**Crystals that contain rubidium, calculated mean nearest-neighbour distance and formation energy**

In the table below, 15 crystals that contain rubidium are listed together with their mean nearest-neighbour distance and formation energy, which were calculated with r2SCAN using VASP.

| crystal | structure | mean nearest-neighbour distance (Å) | formation energy (eV/atom) |
|---|---|---|---|
| Rb2SnI4BrCl | I4mm | 3.00 | -1.310 |
| RbK2ScCl6 | Fm-3m | 2.82 | -2.262 |
| RbHg2AsSe | I-4m2 | 2.78 | -0.388 |
| Rb2SnBr6 | Fm-3m | 2.88 | -1.520 |
| RbHf2AlO6 | P4/mmm | 2.02 | -3.212 |
| RbK2BiCl6 | Fm-3m | 3.00 | -1.715 |
| Rb2ZnNiCl6 | P-3m1 | 2.63 | -1.648 |
| RbNb4O5F | P4/mmm | 2.18 | -2.586 |
| RbPt2S3 | R-3m | 2.53 | -0.828 |
| Rb4TeS | R-3m | 3.43 | -1.196 |
| RbHf2GaO6 | P4/mmm | 2.06 | -2.928 |
| RbHf2InO6 | P4/mmm | 2.15 | -2.834 |
| Rb2LuTlCl6 | P4/mmm | 2.84 | -2.017 |
| Cs2RbAgF6 | Fm-3m | 2.39 | -2.298 |
| Rb2PbClF6 | Fm-3m | 2.40 | -2.113 |

In this set, the formation energy is highest for RbHg2AsSe and lowest for RbHf2AlO6, with values of -0.388 eV/atom and -3.212 eV/atom. As a rule, the crystals with the larger mean nearest-neighbour distance are also those with the higher formation energy. This does not hold for RbK2BiCl6 and RbPt2S3. The mean nearest-neighbour distance of RbK2BiCl6 is larger (3.00 Å against 2.53 Å), but its formation energy is lower (-1.715 eV/atom against -0.828 eV/atom). Along RbHf2AlO6 -3.212 eV/atom, RbHf2GaO6 -2.928 eV/atom, RbHf2InO6 -2.834 eV/atom, where only one element moves down its group, each step is accompanied by a rise in the formation energy.